# Crystals of four elements: degree of spin polarisation near the Fermi level, density of states near the Fermi level and maximum atomic spin moment

The table lists the degree of spin polarisation near the Fermi level, density of states near the Fermi level and maximum atomic spin moment of 12 crystals of four elements, calculated with r2SCAN in VASP 6.6.1. All calculations start from geometries previously relaxed with PBEsol. The mean atomic mass requires no calculation beyond the formula and is given for reference.

| crystal | degree of spin polarisation (%) | DOS within 0.2 eV of the Fermi level (states/eV per atom) | max. spin moment of an atom (μB) | mean atomic mass (u) |
|---|---|---|---|---|
| CoNi3PdPt3 (P-4m2) | 65 | 0.89 | 2.2 | 116 |
| ZrRuPb2O6 (P4/mmm) | 91 | 0.23 | 1.4 | 70 |
| MnFeNi3Pd3 (P-4m2) | 45 | 0.47 | 4.0 | 76 |
| TaRuSn2O6 (Fm-3m) | 99 | 0.28 | 0.8 | 62 |
| Fe2CoCuB4 (Imm2) | 21 | 0.41 | 1.2 | 35 |
| LaFe2SbO6 (R32) | 34 | 0.34 | 3.8 | 47 |
| Ba2FeWO6 (Fm-3m) | 100 | 0.21 | 3.8 | 61 |
| Fe2Co3Ni2Pt (Pmmm) | 55 | 0.64 | 3.0 | 75 |
| Sr2MnFeO6 (P4/mmm) | 66 | 0.10 | 3.3 | 38 |
| Al5Ni2AgRu (Pmm2) | 23 | 0.53 | 1.4 | 51 |
| MnFeCo2Pd4 (Pmm2) | 55 | 0.59 | 4.0 | 82 |
| TiSnPbC (P3m1) | 45 | 0.54 | 1.6 | 96 |

Crystals with a higher mean atomic mass tend to have a higher density of states near the Fermi level as well. Ba2FeWO6 and Fe2CoCuB4 run against this tendency. The mean atomic mass of Ba2FeWO6 is higher (61 u against 35 u), yet its density of states near the Fermi level is lower (0.21 states/eV per atom against 0.41 states/eV per atom). Averaged over the 5 crystals that contain oxygen, the density of states near the Fermi level is 0.23 states/eV per atom. For the remaining crystals the mean is 0.58 states/eV per atom. Whether all of these crystals can be made is not addressed by calculations of this type, and some of them are purely hypothetical.